Results for crystals of space group P-3m1 that contain nitrogen: lattice parameter a, maximum zone-centre phonon frequency without LO shift, shear modulus and elastic constant C13

For 14 crystals of space group P-3m1 that contain nitrogen, the lattice parameter a, maximum zone-centre phonon frequency without LO shift, shear modulus and elastic constant C13 were calculated with PET-OMAD-S using UPET. The results are tabulated below.

```
crystal    a (Å)  max. phonon at Γ, no LO shift (cm⁻¹)  shear modulus (GPa)  C13 (GPa)
GaIn2N3     3.19                                540.02                91.12      89.15
Zr3CN2      3.25                                595.86               144.36     150.35
Hf4Ti2CN5   3.08                                704.84               144.11     110.42
YIn2N3      3.37                                553.67                87.59      87.38
ZrW2N3      3.10                                614.64                90.66     309.39
LaIn2N3     3.42                                570.71                95.99      37.02
HfTaN2      2.98                                492.60               152.78     188.04
Zr2RuN3     3.25                                577.76               151.81     173.14
Ti3WN4      2.86                                628.89               172.98     168.33
ScIn2N3     3.26                                567.12               100.49      94.27
LaSc2N3     3.30                                590.69                77.34     108.74
TiTaN2      2.90                                497.15               165.74     188.55
ZrMo3N4     2.88                                963.57               204.61     200.25
ZrV2N3      3.03                                606.43               122.34     226.04
```

The largest lattice parameter a in the table belonged to LaIn2N3 (3.42 Å), the smallest to Ti3WN4 (2.86 Å). The lattice parameter a mostly fell as the shear modulus rose across the table. Against this, Zr2RuN3 had a higher shear modulus than ZrV2N3 (151.81 GPa and 122.34 GPa), while its lattice parameter a was larger (3.25 Å and 3.03 Å). The mean lattice parameter a was 3.31 Å for the 4 crystals that contain indium and 3.06 Å for all other entries.